# Films that contain nitrogen, with computed band gap and ionisation energy

Calculations with PBE in CP2K 2026.2 were carried out for 12 films that contain nitrogen, and the resulting band gap and ionisation energy are tabulated below. The calculations were performed on structures previously relaxed with PBEsol.

```
crystal	crystal structure	film	band gap (eV)	ionisation energy (eV)
Al2CuSiN4(11-20)	P-6m2	6.3 Å	0.5	5.23
SiGeN2O(100)	P2_1	14.4 Å	3.1	6.95
Al2PN(11-20)	R3m	6.9 Å	1.4	5.38
ZnCdNF(11-20)	P3m1	6.8 Å	0.2	4.89
Al2GaInN4(11-20)	P3m1	8.1 Å	1.4	5.46
Sc3Al2N5(100)	C2/m	13.3 Å	0.3	4.96
Sc3InN4(010)	C2/m	8.0 Å	0.5	3.77
Sc4AlInN6(010)	C2/m	14.1 Å	0.5	3.41
Al5InN6(010)	C2/m	8.9 Å	0.3	4.56
AlN(10-10)	wurtzite	16.2 Å	2.8	5.73
ZnSiN2(100)	Pna2_1	7.9 Å	2.2	5.67
Sc3AlInN5(110)	I4mm	6.7 Å	1.0	3.89
```

At one end of the range lies SiGeN2O(100), whose ionisation energy of 6.95 eV is the highest in the table. At the other end lies Sc4AlInN6(010), with 3.41 eV. Crystals with a higher ionisation energy are generally found to have a larger band gap as well, although the trend is not followed in every case. An exception to this is found in ZnCdNF(11-20) and Sc4AlInN6(010). The ionisation energy of ZnCdNF(11-20) is higher (4.89 eV against 3.41 eV), yet its band gap is smaller, at 0.2 eV compared with 0.5 eV.